For 7 point defects in crystals that contain nitrogen we list here the defect formation energy and outward shift of the neighbours, which were obtained from calculations with MACE-MPA-0, carried out in MACE.

| crystal | crystal structure | defect | defect formation energy (eV) | mean outward shift of neighbours (Å) |
|---|---|---|---|---|
| Si5GeN8 | Pm | Si vacancy (site 4 of 5), cell of 27 atoms | 10.291 | 0.4 |
| Si3Ge3N8 | Imm2 | Si vacancy (6-fold site), cell of 27 atoms | 9.091 | 0.4 |
| ScInN2 | P4/nmm | N vacancy (next to 1 In and 5 Sc), cell of 31 atoms | 3.229 | 0.1 |
| HfNbCN | P-6m2 | Hf vacancy, cell of 31 atoms | 4.697 | 0.1 |
| Al4GaN5 | R3m | Ga-on-Al antisite (site 4 of 4), cell of 40 atoms | 1.843 | 0.0 |
| CrW3C2N2 | Fmm2 | Cr-on-W antisite (next to 4 C and 2 N), −2.4% biaxial strain in the (001) plane, cell of 24 atoms | -0.532 | -0.1 |
| ScAlIn2N4 | C2/m | Al-on-In antisite, cell of 32 atoms | -2.697 | -0.2 |

The defect formation energy broadly follows the outward shift of the neighbours, so that crystals whose outward shift of the neighbours is larger tend to have a defect formation energy that is higher too.

The energies of the defects, all of them neutral, are stated for atoms exchanged with the pure elements.